Table of band gaps for crystals of space group R3m

The table lists the band gaps of 9 crystals of space group R3m, calculated with r2SCAN+rVV10 in VASP. The geometries used here come from earlier relaxations with PBEsol. The column for mean atomic mass comes from the formula, not from the calculations.

| crystal | mean atomic mass (u) | band gap (eV) |
|---|---|---|
| Sc2GaPt8Sb | 154 | 0.00 |
| Nb2W2Mo3 | 120 | 0.00 |
| Cd5Te4Se | 115 | 0.84 |
| YAsTeSe | 93 | 0.00 |
| GaInAsN | 68 | 0.00 |
| ZrTiPb2O6 | 65 | 2.96 |
| BaTiO3 | 47 | 2.67 |
| Ga3PO7 | 32 | 4.09 |
| ScBN2 | 21 | 2.87 |

The mean band gap is 3.24 eV among the 3 crystals that contain oxygen and 0.62 eV among the rest. There is a tendency for the band gap to be smaller when the mean atomic mass is higher. Cd5Te4Se and GaInAsN run counter to this tendency. The mean atomic mass of Cd5Te4Se (115 u) exceeds that of GaInAsN (68 u), whereas the band gap of Cd5Te4Se (0.84 eV) is larger than that of GaInAsN (0.00 eV).

Whether all of these crystals can be made is not shown by such calculations. Some exist only on paper.